Calculated effective electron mass and band gap of crystals that contain magnesium

The effective electron mass and band gap given here for 13 crystals that contain magnesium come from PBE calculations in Quantum ESPRESSO 7.5.

```json
[
  {"crystal": "MgSeO (R3)", "electron mass (mₑ)": 0.86, "band gap (eV)": 1.38},
  {"crystal": "MgSc6HfO12 (C2)", "electron mass (mₑ)": 0.78, "band gap (eV)": 3.91},
  {"crystal": "Ca2MgCdF8 (Pmm2)", "electron mass (mₑ)": 0.63, "band gap (eV)": 4.82},
  {"crystal": "SrLi8MgB4O12 (P2/m)", "electron mass (mₑ)": 0.58, "band gap (eV)": 4.59},
  {"crystal": "Mg4CdS5 (R3m)", "electron mass (mₑ)": 0.25, "band gap (eV)": 2.23},
  {"crystal": "Mg2Zn3O5 (I-4m2)", "electron mass (mₑ)": 0.24, "band gap (eV)": 1.56},
  {"crystal": "MgZn4S5 (R3m)", "electron mass (mₑ)": 0.18, "band gap (eV)": 2.16},
  {"crystal": "Mg2Zn2TeSe2S (Fmm2)", "electron mass (mₑ)": 0.15, "band gap (eV)": 1.68},
  {"crystal": "SrMgZnN2 (P2/m)", "electron mass (mₑ)": 0.14, "band gap (eV)": 1.04},
  {"crystal": "KMg3ZnAsO3 (Amm2)", "electron mass (mₑ)": 0.13, "band gap (eV)": 0.86},
  {"crystal": "MgZn3Se4 (Pmm2)", "electron mass (mₑ)": 0.12, "band gap (eV)": 1.44},
  {"crystal": "MgZn3Cd3O7 (Cm)", "electron mass (mₑ)": 0.09, "band gap (eV)": 0.34},
  {"crystal": "MgCd3Se4 (Amm2)", "electron mass (mₑ)": 0.09, "band gap (eV)": 0.86}
]
```

Band gap and effective electron mass tend to rise together: a larger band gap mostly means a larger effective electron mass. Mg4CdS5 and MgSeO run against the tendency. Mg4CdS5 has the larger band gap, 2.23 eV against 1.38 eV, yet the smaller effective electron mass, 0.25 mₑ against 0.86 mₑ. The effective electron mass averages 0.15 mₑ among the 7 crystals that contain zinc and 0.53 mₑ among the others.